### Change in volume per atom, maximum gap near the Fermi level and maximum atomic spin moment of calcium-doped crystals

The table below lists the change in volume per atom, maximum gap near the Fermi level and maximum atomic spin moment of 10 calcium-doped crystals, all calculated with r2SCAN in the unnamed plane-wave code.

```
crystal    crystal structure                      defect  change in volume (%)  max. gap near the Fermi level (eV)  max. spin moment of an atom (μB)
La2MgMnO6                R-3  Ca-doped, cell of 40 atoms                  2.91                                2.72                               2.6
LiLa2FeO6                R-3  Ca-doped, cell of 40 atoms                 -0.66                                1.20                               2.4
Sr2NiTeO6               I4/m  Ca-doped, cell of 50 atoms                 -0.56                                1.83                               1.7
ZrO2                  P2_1/c  Ca-doped, cell of 24 atoms                  2.18                                3.42                               0.6
LaY3O6                  P3m1  Ca-doped, cell of 40 atoms                  0.45                                4.50                               0.3
Ga2O3                   C2/m  Ca-doped, cell of 30 atoms                  4.21                                2.89                               0.2
ScTaO4                  P2/c  Ca-doped, cell of 24 atoms                  3.25                                4.48                               0.2
YTaO4                   C2/c  Ca-doped, cell of 24 atoms                  0.73                                4.60                               0.1
ScNbO4                  P2/c  Ca-doped, cell of 24 atoms                  3.19                                3.97                               0.1
YNbO4                   P2/c  Ca-doped, cell of 24 atoms                  0.98                                3.87                               0.1
```

Of all the crystals in the table, Ca-doped YTaO4 has the largest maximum gap near the Fermi level at 4.60 eV, while Ca-doped LiLa2FeO6 has the smallest at 1.20 eV. Crystals with a larger maximum gap near the Fermi level mostly have a smaller maximum atomic spin moment, although the trend is not strict.

Ca-doped LaY3O6 and Ca-doped YNbO4 break the pattern: Ca-doped LaY3O6 has the larger maximum gap near the Fermi level of the two (4.50 eV versus 3.87 eV), and still its maximum atomic spin moment (0.3 μB) is larger than that of Ca-doped YNbO4 (0.1 μB). If we separate out the 3 crystals that contain yttrium, their mean maximum gap near the Fermi level is 4.32 eV, against 2.93 eV for the remainder of the table.